Collected here are the lattice parameter a and density of 9 crystals with the half-Heusler structure. None of the values is taken from experiment, since each was obtained in a revTPSS calculation with VASP 6.6.1.

```
crystal,a (Å),density (g/cm³)
YPtSb,6.547,9.6
MnCoS,5.377,6.2
YPdSb,6.533,7.6
NbNiSi,5.616,6.7
LiAlSn,6.412,3.8
LiAlGe,5.973,3.3
LiAlSi,5.906,2.0
CoPtSi,5.446,11.6
TiCoSb,5.820,7.7
```

Across this table, the lattice parameter a and the density show no clear relation to each other. The series LiAlSi 5.906 Å, LiAlGe 5.973 Å, LiAlSn 6.412 Å differs only in one element, which moves down a group of the periodic table, and the lattice parameter a grows with every step.